For 15 crystals that contain cadmium, we calculated the volume per atom, maximum zone-centre phonon frequency without LO shift and minimum direct gap with r2SCAN, using the unnamed plane-wave code, and collect the results in the following table.

| crystal | structure | volume per atom (Å³) | max. phonon at Γ, no LO shift (cm⁻¹) | minimum direct gap (eV) |
|---|---|---|---|---|
| CsCdF3 | cubic perovskite | 17.939 | 375.1 | 5.359 |
| Mg2ZnCd2Te5 | R3m | 33.306 | 279.4 | 1.566 |
| Cd2SeS | Pmn2_1 | 27.066 | 280.7 | 1.244 |
| ZnCdPbO4 | Pmma | 13.544 | 606.1 | 0.347 |
| MgCdS2 | P4/mmm | 19.144 | 279.6 | 2.030 |
| Zn2CdTe2S | Cm | 27.202 | 291.5 | 1.189 |
| HgCdTe2 | Pmc2_1 | 35.407 | 147.3 | 0.333 |
| MgCd5S6 | Cm | 24.905 | 336.3 | 1.890 |
| Cd4SeS3 | Pmm2 | 26.204 | 287.6 | 1.330 |
| Mg5CdTe6 | P31m | 34.049 | 261.6 | 2.726 |
| BeCd3Se2S2 | Cmm2 | 23.749 | 461.4 | 1.782 |
| CsCdBr3 | P6_3/mmc | 35.272 | 180.3 | 3.593 |
| ZnCdSnO4 | Pmma | 12.819 | 696.9 | 1.226 |
| MgCdSe2 | R3m | 27.544 | 280.7 | 1.863 |
| Y2CdSiO6 | R-3 | 11.623 | 738.4 | 4.713 |

In most cases, a higher maximum zone-centre phonon frequency without LO shift goes together with a smaller volume per atom. A comparison of Zn2CdTe2S with MgCdS2 runs against this tendency: Zn2CdTe2S has a higher maximum zone-centre phonon frequency without LO shift (291.5 cm⁻¹ against 279.6 cm⁻¹), and yet its volume per atom, 27.202 Å³, is larger than the 19.144 Å³ of MgCdS2. The 3 crystals that contain oxygen have a mean volume per atom of 12.662 Å³, compared with 27.649 Å³ for the remaining crystals.